## Comparison of crystals that contain indium by calculated estimated Vickers hardness, transverse speed of sound and maximum zone-centre phonon frequency without LO shift

The table collects the calculated estimated Vickers hardness, transverse speed of sound and maximum zone-centre phonon frequency without LO shift of 9 crystals that contain indium, obtained with PET-OMat-S as implemented in UPET.

| crystal | structure | estimated Vickers hardness (GPa) | transverse speed of sound (km/s) | max. phonon at Γ, no LO shift (cm⁻¹) |
|---|---|---|---|---|
| AlIn4Sb4As | Imm2 | 3 | 2.01 | 298 |
| GaInAsN | Cm | 6 | 2.55 | 510 |
| In6AsP5 | P3m1 | 5 | 2.52 | 315 |
| Ga2InSb3 | P6_3mc | 3 | 2.06 | 203 |
| GaIn2Sb2P | P3m1 | 3 | 2.11 | 288 |
| Ga2InBSb4 | Pmm2 | 4 | 2.21 | 450 |
| Ga3InSbAs3 | Pmm2 | 5 | 2.39 | 244 |
| Ga3InBAs5 | R3m | 5 | 2.61 | 602 |
| AlGa2In2N5 | I-4m2 | 12 | 3.73 | 678 |

The transverse speed of sound is highest for AlGa2In2N5 (3.73 km/s) and lowest for AlIn4Sb4As (2.01 km/s). A broad positive relation between estimated Vickers hardness and transverse speed of sound is seen: the crystals with a higher estimated Vickers hardness mostly show a higher transverse speed of sound.

The tendency does not hold for GaInAsN and Ga3InBAs5. With an estimated Vickers hardness of 6 GPa, GaInAsN exceeds Ga3InBAs5 (5 GPa), but its transverse speed of sound, 2.55 km/s, is lower than that of Ga3InBAs5, 2.61 km/s. For the remaining crystals the mean transverse speed of sound is 2.85 km/s, whereas for the 5 crystals that contain antimony it is 2.16 km/s.